For 14 films that contain indium, mean nearest-neighbour distance and surface energy were computed with UPET at the PET-OMat-S level and are collected below.

| crystal | crystal structure | film | mean nearest-neighbour distance (Å) | surface energy (J/m²) |
|---|---|---|---|---|
| InAgSn(010) | Cm | 8.5 Å | 2.912 | 0.22 |
| GaIn2Sb3(100) | I-4m2 | 6.9 Å | 2.790 | 0.39 |
| InP(001) | rock salt | 13.6 Å | 2.700 | 0.30 |
| ZnInAgTe3(010) | Cm | 6.7 Å | 2.690 | 0.23 |
| InNi(110) | CsCl type | 6.6 Å | 2.675 | 0.86 |
| In2SbP(11-20) | P3m1 | 8.7 Å | 2.631 | 0.30 |
| In2Ni(101) | I4/mcm | 4.2 Å | 2.623 | 0.67 |
| GaInSbAs(11-20) | R3m | 8.6 Å | 2.603 | 0.29 |
| Ga2InSb2P(010) | Imm2 | 4.3 Å | 2.552 | 0.38 |
| Mn3Ga2InNi6(10-10) | P-3m1 | 3.6 Å | 2.388 | 1.77 |
| CuInS2(11-20) | P3m1 | 7.9 Å | 2.325 | 0.29 |
| ScIn3C3(11-20) | P-6m2 | 9.5 Å | 2.191 | 0.23 |
| GaInSbN(11-20) | P3m1 | 5.8 Å | 2.154 | 0.29 |
| Al3InN4(11-20) | P3m1 | 4.8 Å | 1.875 | 1.77 |

We see no systematic dependence of surface energy on mean nearest-neighbour distance here. Crystals that contain nickel (3 in total) have a mean surface energy of 1.10 J/m², against 0.43 J/m² for the others.